Crystals of space group P4_2/mnm compared by formation energy and volume per atom

We start from 10 crystals of space group P4_2/mnm. For each of them the table gives the formation energy and volume per atom, calculated at the PBE level with VASP 6.6.1.

```
crystal   formation energy (eV/atom)  volume per atom (Å³)
Li3CuO3                       -1.507                  9.92
ScFe4P2                       -0.719                 12.09
TbNi4As2                      -0.627                 14.18
LuNi4As2                      -0.609                 13.83
YNi4Ge2                       -0.528                 14.19
HfNi4As2                      -0.498                 13.30
Al3Co                         -0.398                 15.32
Er2MnB2                       -0.120                 15.95
Er2FeB2                       -0.113                 15.80
LuCr4Ge2                      -0.090                 14.96
```

Crystals with a larger volume per atom mostly have a higher formation energy as well, although this is a tendency rather than a strict rule. The tendency does not hold for TbNi4As2 and HfNi4As2. The volume per atom of TbNi4As2 is larger, 14.18 Å³ against 13.30 Å³, but its formation energy, -0.627 eV/atom, is lower than that of HfNi4As2, -0.498 eV/atom. Another case that goes against the trend involves Er2MnB2 and LuCr4Ge2. Although the volume per atom of Er2MnB2 (15.95 Å³) is larger than that of LuCr4Ge2 (14.96 Å³), the formation energy of Er2MnB2 (-0.120 eV/atom) is lower than that of LuCr4Ge2 (-0.090 eV/atom).

One should expect PBE to give volumes slightly above the measured ones. The densities are then slightly too low.